Calculated volume per atom and density for crystals of space group R3m

Below you will find volume per atom and density of 9 crystals of space group R3m. The numbers come from SevenNet-0 calculations run in SevenNet. The mean atomic mass column is worked out from the formula and is not an output of the calculations.

| crystal | mean atomic mass (u) | volume per atom (Å³) | density (g/cm³) |
|---|---|---|---|
| AlGa3P4 | 45 | 20.87 | 3.58 |
| AlInAsP | 62 | 24.92 | 4.13 |
| Sr3VMnO8 | 38 | 14.56 | 4.36 |
| LiInTe2 | 94 | 33.34 | 4.69 |
| Zn2Cd3Se5 | 86 | 27.35 | 5.24 |
| Ti5Nb2C3N4 | 37 | 10.24 | 5.99 |
| BaSrNb6O12 | 49 | 12.72 | 6.36 |
| TiNbCN | 42 | 10.57 | 6.55 |
| HfSiGe4N8 | 44 | 10.55 | 6.85 |

Sorting by volume per atom mostly sorts by mean atomic mass as well: crystals with a larger volume per atom generally show a higher mean atomic mass. Compare Sr3VMnO8 with HfSiGe4N8: Sr3VMnO8 has the larger volume per atom, 14.56 Å³ against 10.55 Å³, and still its mean atomic mass is lower, 38 u against 44 u. Taking the 3 crystals that contain nitrogen as one group, their mean volume per atom is 10.45 Å³, while the rest of the table averages 22.29 Å³. For volume per atom, the range runs from 10.24 Å³ for Ti5Nb2C3N4 up to 33.34 Å³ for LiInTe2.